## Computed elastic constant C12 and maximum zone-centre phonon frequency without LO shift in crystals that contain bismuth

We calculated the elastic constant C12 and maximum zone-centre phonon frequency without LO shift of 9 crystals that contain bismuth with PET-OMat-S in UPET and give the results in the table.

```
crystal	C12 (GPa)	max. phonon at Γ, no LO shift (cm⁻¹)
Pt2Bi3 (P6_3/mmc)	78.5	119
Sc2BiP (P6_3/mmc)	62.5	321
ZnBi3N (Pm-3m)	34.1	71
Mg4PbBi2P2 (P4/mmm)	29.2	342
K3TaBi2O9 (P4/mmm)	31.1	672
Cd2Bi (P6/mmm)	71.3	121
TiRu2BiO6 (R3)	173.5	571
Cr2BiAsO6 (R3)	120.1	596
CeMgBiSb (P4/nmm)	40.5	227
```

- The elastic constant C12 is highest for TiRu2BiO6 (173.5 GPa) and lowest for Mg4PbBi2P2 (29.2 GPa).
- Knowing the elastic constant C12 of a crystal in this set says little about its maximum zone-centre phonon frequency without LO shift.
- Averaged over the 3 crystals that contain oxygen, the elastic constant C12 is 108.2 GPa. Over the rest it is 52.7 GPa.

A calculation of this type cannot show that a crystal can be made. Several of the crystals here are so far only on paper.